The table below lists the effective electron mass and minimum direct gap of 9 crystals that contain titanium. I calculated all values with LAK in VASP. I took crystal structures that had already been relaxed with r2SCAN. Whether all of these crystals can be made is not something these calculations show. Some of them exist only on paper.

| crystal | structure | electron mass (mₑ) | minimum direct gap (eV) |
|---|---|---|---|
| TiGeO4 | P312 | 2.1 | 4.769 |
| Ba2ZrTiO6 | Pmm2 | 2.0 | 3.297 |
| Zr2TiGeO8 | Cm | 1.6 | 4.125 |
| ZrHf2TiO8 | C222 | 1.0 | 3.575 |
| Ba3HfTi2O9 | Pmm2 | 1.0 | 3.108 |
| HfTi3O8 | C222 | 0.8 | 2.829 |
| CaTi2PbO6 | P4/mmm | 0.7 | 2.684 |
| SrCaTi2O6 | P4/mmm | 0.6 | 2.768 |
| TiSi4C5 | R3m | 0.5 | 1.605 |

The effective electron mass ranges from 0.5 mₑ for TiSi4C5 up to 2.1 mₑ for TiGeO4. On the whole, effective electron mass rises with minimum direct gap in this table, though not in every case. There are exceptions, such as Zr2TiGeO8 and Ba2ZrTiO6: Zr2TiGeO8 has the larger minimum direct gap (4.125 eV against 3.297 eV), yet its effective electron mass is smaller (1.6 mₑ against 2.0 mₑ). I split the table into the 3 crystals that contain zirconium and the remaining ones. Their mean effective electron masses are 1.5 mₑ and 0.9 mₑ.